# The density and maximum zone-centre phonon frequency without LO shift of crystals that contain iron

For 15 crystals that contain iron, the table gives the density and maximum zone-centre phonon frequency without LO shift as calculated with PBE. The calculations were run in the unnamed code.

| crystal | density (g/cm³) | max. phonon at Γ, no LO shift (cm⁻¹) |
|---|---|---|
| Fe3Pb (Fm-3m) | 10.725 | 213 |
| FeRu (CsCl type) | 10.076 | 190 |
| Fe3Sn (Fm-3m) | 8.718 | 242 |
| Nb2MnFe (P4/mmm) | 8.552 | 268 |
| NbFeSb (half-Heusler) | 8.495 | 258 |
| GaFe3 (Cu3Au type) | 8.062 | 286 |
| FeTe2 (Pnnm) | 8.061 | 262 |
| VFeSb (half-Heusler) | 7.811 | 272 |
| Sc2Fe3Ru3C2 (P-4m2) | 7.779 | 705 |
| Lu2Fe3Si5 (Ibam) | 7.604 | 439 |
| FeCo2Si (Heusler) | 7.535 | 312 |
| Fe4C (Pm-3m) | 7.353 | 662 |
| La2FeBiO6 (R-3) | 7.101 | 527 |
| Zr2FeCuO6 (R3) | 5.491 | 611 |
| NaFeAsO4 (Pnma) | 4.061 | 769 |

The density ranges from 4.061 g/cm³ for NaFeAsO4 to 10.725 g/cm³ for Fe3Pb. In this table, a higher density mostly goes along with a lower maximum zone-centre phonon frequency without LO shift.

La2FeBiO6 and Sc2Fe3Ru3C2 are one counterexample. The density of Sc2Fe3Ru3C2 (7.779 g/cm³) is higher than that of La2FeBiO6 (7.101 g/cm³), but the maximum zone-centre phonon frequency without LO shift of Sc2Fe3Ru3C2 (705 cm⁻¹) is higher than that of La2FeBiO6 (527 cm⁻¹). Taken together, the 3 crystals in the table that contain oxygen have a mean density of 5.551 g/cm³. For the other crystals, the mean is 8.398 g/cm³. For VFeSb the density is 7.811 g/cm³, and for Sc2Fe3Ru3C2 it is 7.779 g/cm³, which is almost the same. The maximum zone-centre phonon frequency without LO shift, on the other hand, is 272 cm⁻¹ for VFeSb and 705 cm⁻¹ for Sc2Fe3Ru3C2.